**Computed gap between filled and empty levels and change in volume per atom for a set of tellurium-doped crystals that contain sulfur**

Listed below are 9 tellurium-doped crystals that contain sulfur, each with its gap between filled and empty levels and change in volume per atom as calculated with PBEsol in Quantum ESPRESSO 7.5.

| crystal | crystal structure | defect | gap between filled and empty levels (eV) | change in volume (%) |
|---|---|---|---|---|
| Ir2SbAsS2 | P2_1 | Te-doped, cell of 24 atoms | 0.000 | 0.28 |
| TiSn3S8 | R-3m | Te-doped, cell of 24 atoms | 0.033 | 2.79 |
| Cd6SeS5 | Cm | Te-doped, cell of 24 atoms | 0.778 | 2.79 |
| CdHgSeS | P3m1 | Te-doped, cell of 36 atoms | 0.000 | 1.13 |
| Zn3HgSe2S2 | Pmm2 | Te-doped, cell of 32 atoms | 0.586 | 2.46 |
| Cd2SeS | P3m1 | Te-doped, cell of 36 atoms | 0.327 | 1.15 |
| Tl3AsS3 | R3m | Te-doped, cell of 28 atoms | 0.000 | 0.43 |
| CdHgS2 | P6_3mc | Te-doped, cell of 32 atoms | 0.000 | 2.14 |
| Cd3SeS2 | P3m1 | Te-doped, cell of 36 atoms | 0.412 | 1.17 |

Crystals with a larger gap between filled and empty levels mostly have a larger change in volume per atom as well. Against this tendency, Te-doped Cd2SeS has a larger gap between filled and empty levels than Te-doped CdHgS2 (0.327 eV against 0.000 eV) but a smaller change in volume per atom (1.15 % against 2.14 %).

A further exception is found for Te-doped Cd3SeS2 and Te-doped TiSn3S8. Te-doped Cd3SeS2 has the larger gap between filled and empty levels (0.412 eV against 0.033 eV), yet its change in volume per atom of 1.17 % is smaller than the 2.79 % of Te-doped TiSn3S8. For the 5 crystals that contain selenium, the gap between filled and empty levels averages 0.421 eV, whereas the other crystals average 0.008 eV.